## Basal-plane Drude plasma energy, density, basal-plane product of resistivity and mean free path and lattice parameter a for crystals of space group I4mm that contain tin

Listed: 6 crystals of space group I4mm that contain tin, with their basal-plane Drude plasma energy, density, basal-plane product of resistivity and mean free path and lattice parameter a from PBEsol calculations in VASP.

| crystal | basal-plane Drude plasma energy (eV) | density (g/cm³) | basal-plane product of resistivity and mean free path (×10⁻¹⁶ Ω m²) | a (Å) |
|---|---|---|---|---|
| NiCuSn | 6.451 | 9.4 | 9.1 | 3.27 |
| NiCu2AuSn2 | 7.032 | 10.7 | 8.7 | 3.81 |
| Cu2AuPdSn2 | 7.575 | 10.9 | 9.0 | 3.94 |
| Cu2AgAuSn2 | 7.639 | 10.4 | 9.4 | 4.11 |
| Cu2Au2SnSb | 7.265 | 11.7 | 9.9 | 4.15 |
| SrMg2InSn | 4.567 | 4.5 | 19.9 | 4.66 |

The lattice parameter a tends to be larger where the basal-plane product of resistivity and mean free path is larger. This does not hold for NiCuSn and NiCu2AuSn2. The basal-plane product of resistivity and mean free path of NiCuSn, 9.1 ×10⁻¹⁶ Ω m², exceeds the 8.7 ×10⁻¹⁶ Ω m² of NiCu2AuSn2, but the lattice parameter a of NiCuSn is smaller: 3.27 Å against 3.81 Å.

Range of the basal-plane product of resistivity and mean free path: from 8.7 ×10⁻¹⁶ Ω m² for NiCu2AuSn2 to 19.9 ×10⁻¹⁶ Ω m² for SrMg2InSn. NiCuSn and Cu2AuPdSn2: basal-plane product of resistivity and mean free path 9.1 ×10⁻¹⁶ Ω m² and 9.0 ×10⁻¹⁶ Ω m², lattice parameter a 3.27 Å and 3.94 Å. Almost equal in the one, clearly apart in the other.